# Calculated densities of states near the Fermi level for crystals of space group Pm-3n

We ran PBEsol+SOC calculations in VASP for 6 crystals of space group Pm-3n. The table shows the resulting densities of states near the Fermi level. We did not relax the structures again here. They had already been relaxed with PBE. Mean atomic masses were not calculated. They were taken from the formulas.

```
crystal  DOS within 0.2 eV of the Fermi level (states/eV per atom)  mean atomic mass (u)
PtMo3                                                        0.960                 120.7
OsMo3                                                        1.072                 119.5
Nb3Os                                                        0.669                 117.2
AgMo3                                                        0.753                  98.9
GaMo3                                                        0.459                  89.4
Cr3Os                                                        1.393                  86.6
```

Knowing the mean atomic mass tells little about the density of states near the Fermi level here. 3 crystals in the table contain osmium. Their mean density of states near the Fermi level is 1.045 states/eV per atom, compared with 0.724 states/eV per atom for the remaining ones.